The net spin moments per atom of 16 crystals that contain nickel were calculated with LDA in SIESTA, and the results are collected in the following table. The mean atomic mass is not a result of the calculations but follows directly from the chemical formula.

```
crystal               mean atomic mass (u)  net moment per atom (μB)
CoNiPt2 (Cmmm)                      126.95                     0.000
Al4Co2NiCuRu4 (C2/m)                 62.69                     0.071
TiInNi (Amm2)                        73.79                     0.132
NiO2 (rutile)                        30.23                     0.166
NiAu (P6/mmm)                       127.83                     0.180
Li4NiRu3O8 (R-3m)                    32.35                     0.205
MnNi2Pd (R3m)                        69.69                     0.209
MnFe2Ni (P2/m)                       56.33                     0.378
Ni2Pt (I4/mmm)                      104.16                     0.498
Ni2Pt (Cmcm)                        104.16                     0.531
Li4Mn3NiO8 (R-3m)                    23.70                     0.562
V2MnNiO7 (C2)                        29.77                     0.594
CoNi2Pd3 (C2/m)                      82.60                     0.699
MnCoNi2 (P2/m)                       57.81                     0.715
Co4Ni2Ir (Cm)                        77.91                     0.978
Co2Ni (P4/nmm)                       58.85                     1.230
```

The largest net spin moment per atom in the table belongs to Co2Ni (1.230 μB), the smallest net spin moment per atom to CoNiPt2 (0.000 μB). A comparison of the mean atomic mass and net spin moment per atom columns reveals no consistent trend. Although the mean atomic mass of MnCoNi2, 57.81 u, is almost equal to that of Co2Ni, 58.85 u, their net spin moments per atom differ clearly, at 0.715 μB and 1.230 μB.